Gap between filled and empty levels and defect formation energy across point defects in crystals that contain oxygen

For this table we took 6 point defects in crystals that contain oxygen and ran HSE06 calculations in VASP to get their gap between filled and empty levels and defect formation energy.

```
crystal      crystal structure                                      defect  gap between filled and empty levels (eV)  defect formation energy (eV)
Ta3NbO10                    P1  O vacancy (site 1 of 10), cell of 27 atoms                                       1.9                           6.4
SrW2O6                    C2/m   O vacancy (site 1 of 2), cell of 26 atoms                                       1.5                           5.5
K2Ge2Pb2O7                 P-3   O vacancy (2-fold site), cell of 25 atoms                                       4.0                           3.8
CsP2H5O8                   P-1   O vacancy (site 7 of 8), cell of 31 atoms                                       7.6                           3.6
Ga4CdO7                   C2/c            O interstitial, cell of 25 atoms                                       3.7                           1.9
Y3Sc2Al3O12              Ia-3d          Sc-on-Y antisite, cell of 80 atoms                                       6.0                           1.0
```

The largest gap between filled and empty levels in the table belonged to the O vacancy in CsP2H5O8 (7.6 eV), and the smallest gap between filled and empty levels belonged to the O vacancy in SrW2O6 (1.5 eV). On the whole, defect formation energy and gap between filled and empty levels pulled in opposite directions here. Where the defect formation energy was higher, the gap between filled and empty levels was mostly smaller. Take the O vacancy in Ta3NbO10 and the O vacancy in SrW2O6. The O vacancy in Ta3NbO10 had a higher defect formation energy (6.4 eV vs. 5.5 eV) but a larger gap between filled and empty levels (1.9 eV vs. 1.5 eV), which went against the trend. The defect energies were for neutral defects, with atoms exchanged with the pure elements.